# Single layers: electron affinity, minimum direct gap and energy above the bulk

Below are the electron affinity, minimum direct gap and energy above the bulk of 12 single layers. The values are results of r2SCAN+D3(BJ) calculations carried out with the unnamed plane-wave code.

| crystal | electron affinity (eV) | minimum direct gap (eV) | energy above the bulk (J/m²) |
|---|---|---|---|
| Sb2Te3 | 4.13 | 1.090 | 0.332 |
| Bi2S2O | 3.93 | 1.153 | 0.617 |
| Hf3Se5S | 4.91 | 1.204 | 0.332 |
| Hf2SeS3 | 5.07 | 1.353 | 0.321 |
| ScSiSe3 | 4.86 | 1.653 | 0.308 |
| BiSe2 | 4.13 | 1.671 | 0.437 |
| Al2GaTe3 | 3.16 | 2.016 | 0.233 |
| AgNO2 | 5.06 | 2.083 | 0.595 |
| ZnH2O2 | 1.10 | 2.941 | 0.634 |
| PbF4 | 7.57 | 3.661 | 0.367 |
| Al2Si4O11 | 2.10 | 5.166 | 0.254 |
| MgAl2H8 | 2.75 | 5.506 | 0.391 |

The energy above the bulk ranges from 0.233 J/m² for Al2GaTe3 to 0.634 J/m² for ZnH2O2. A clear trend of the electron affinity with the energy above the bulk is not found for these crystals. Of the crystals in the table, 4 contain oxygen. Their mean energy above the bulk is 0.525 J/m², while that of the others is 0.340 J/m².